**Computed density and mean nearest-neighbour distance for crystals of two elements**

We calculated the density and mean nearest-neighbour distance of 11 crystals of two elements with PET-MAD-S 1.6+D3(BJ), using UPET 0.3.1, and list them in the following table. The mean atomic mass is taken from the formulas. It is not an output of the calculations.

| crystal | structure | mean atomic mass (u) | density (g/cm³) | mean nearest-neighbour distance (Å) |
|---|---|---|---|---|
| SbCl3 | P6_3 | 57.0 | 3.10 | 2.3892 |
| MgSe | wurtzite | 51.6 | 3.31 | 2.5626 |
| HI | Cmc2_1 | 64.0 | 3.85 | 1.6434 |
| Ge3Sn | P-6m2 | 84.1 | 5.43 | 2.4920 |
| Zr3N4 | Fd-3m | 47.1 | 5.82 | 2.1205 |
| NbO2 | I4_1/a | 41.6 | 5.95 | 1.9470 |
| GaN | zinc blende | 41.9 | 6.17 | 1.9417 |
| Bi2S3 | Pnnm | 102.8 | 6.65 | 2.6190 |
| HgSe | wurtzite | 139.8 | 7.92 | 2.6661 |
| BiTe | P-3m1 | 168.3 | 8.03 | 3.0930 |
| LuF3 | P-3c1 | 58.0 | 8.94 | 2.2465 |

In most cases, the larger the mean nearest-neighbour distance, the higher the mean atomic mass. MgSe runs against this trend: its mean nearest-neighbour distance is larger than that of HI (2.5626 Å against 1.6434 Å), yet its mean atomic mass is lower (51.6 u against 64.0 u). Of all entries, BiTe has the largest mean nearest-neighbour distance, at 3.0930 Å, and HI the smallest mean nearest-neighbour distance, at 1.6434 Å.